Below are 11 crystals that contain arsenic. Their mean nearest-neighbour distance, minimum direct gap and density come from calculations with SCAN, run in VASP. One column needs no calculation at all. The mean atomic mass comes straight from the chemical formula.

| crystal | mean nearest-neighbour distance (Å) | minimum direct gap (eV) | density (g/cm³) | mean atomic mass (u) |
|---|---|---|---|---|
| Na6SbAsO8 (P23) | 1.9845 | 3.21 | 3.40 | 28.91 |
| Al2GaAsP2 (I-4m2) | 2.3824 | 1.99 | 3.42 | 43.43 |
| Al3SbAs2 (P3m1) | 2.4893 | 1.09 | 3.92 | 58.76 |
| Al4SbAs3 (P-43m) | 2.4962 | 1.01 | 3.87 | 56.81 |
| AlBAsN (R3m) | 1.7929 | 1.08 | 4.27 | 31.68 |
| AlGa2As2P (P3m1) | 2.4090 | 1.34 | 4.39 | 57.87 |
| GaIn3As3P (Pm) | 2.5076 | 0.25 | 5.33 | 83.74 |
| Al4As3P (P-43m) | 2.4129 | 1.65 | 3.40 | 45.46 |
| Bi3AsSe3 (R3m) | 2.5111 | 1.43 | 6.82 | 134.11 |
| Ca2AsI (P3m1) | 2.9689 | 2.51 | 3.41 | 70.49 |
| NaAsCO (R3m) | 1.7594 | 3.32 | 1.79 | 31.48 |

On the whole, a larger minimum direct gap goes with a lower density in this table. A few crystals may not follow this. Bi3AsSe3 and Al4SbAs3 go against this tendency. Bi3AsSe3 has the larger minimum direct gap of the two (1.43 eV and 1.01 eV), but its density of 6.82 g/cm³ is higher than that of Al4SbAs3, which is 3.87 g/cm³. The highest density in this set belongs to Bi3AsSe3, and the lowest density belongs to NaAsCO. Their values are 6.82 g/cm³ and 1.79 g/cm³.